We calculated the mean nearest-neighbour distance, formation energy and density of states near the Fermi level of 8 crystals of space group Pm. The method was PBEsol, and the runs were done in VASP 6.6.1. One column is different. The mean atomic mass comes from the formula, not from the calculations.

| crystal | mean atomic mass (u) | mean nearest-neighbour distance (Å) | formation energy (eV/atom) | DOS within 0.2 eV of the Fermi level (states/eV per atom) |
|---|---|---|---|---|
| ZnBe3TeO3 | 33.5 | 1.7488 | -1.71 | 0.081 |
| CoPd3B4 | 52.7 | 1.9883 | -0.13 | 0.425 |
| Ti4Ge3C | 52.7 | 2.2038 | -0.26 | 0.531 |
| Ni3RuSi4 | 48.7 | 2.3021 | -0.62 | 0.217 |
| CoCuSiGe | 55.8 | 2.3055 | -0.23 | 0.350 |
| CoPt3Si4 | 94.6 | 2.3532 | -0.74 | 0.267 |
| Ti2W2Si3Ge | 77.5 | 2.5741 | -0.31 | 0.447 |
| NiCu3Ag2Sn2 | 87.8 | 2.6505 | -0.01 | 0.351 |

Put the mean nearest-neighbour distance next to the mean atomic mass. Where the mean nearest-neighbour distance is larger, the mean atomic mass is mostly higher as well. Ni3RuSi4 and CoPd3B4 break the pattern. The mean nearest-neighbour distance of Ni3RuSi4 is larger: 2.3021 Å against 1.9883 Å. But its mean atomic mass is lower: 48.7 u against 52.7 u.